Let's look at 8 crystals of space group Pmn2_1 that contain nitrogen. We use VASP with rev-vdW-DF2 to calculate their lattice parameter a, minimum direct gap and formation energy, and the table sums them up. We don't compute the mean atomic mass. It follows directly from the chemical formula.

\begin{tabular}{lrrrr}
\hline
crystal & a (Å) & mean atomic mass (u) & minimum direct gap (eV) & formation energy (eV/atom) \\
\hline
Ga2NCl & 3.10 & 47.2 & 1.68 & -0.435 \\
Al2NCl & 2.96 & 25.9 & 1.00 & -0.962 \\
In2NCl & 3.34 & 69.8 & 0.95 & -0.229 \\
Ge2NF & 3.18 & 44.6 & 0.85 & -0.708 \\
Tl2NCl & 3.57 & 114.6 & 0.73 & 0.011 \\
Ge2BrN & 3.46 & 59.8 & 1.06 & -0.190 \\
SiCN2 & 2.64 & 17.0 & 2.35 & -0.100 \\
Ge2NCl & 3.36 & 48.7 & 1.03 & -0.258 \\
\hline
\end{tabular}

Of all these crystals, SiCN2 shows the smallest lattice parameter a at 2.64 Å, while Tl2NCl reaches 3.57 Å, the largest lattice parameter a here. When the lattice parameter a goes up, the mean atomic mass mostly goes up with it.

Not every pair follows it. Ge2NF has a lattice parameter a of 3.18 Å and Ga2NCl one of 3.10 Å, but the mean atomic mass of Ge2NF is 44.6 u, which is lower than the 47.2 u of Ga2NCl. Al2NCl 2.96 Å, Ga2NCl 3.10 Å, In2NCl 3.34 Å, Tl2NCl 3.57 Å: we swap one element for the next one down its group, and the lattice parameter a goes up at every step.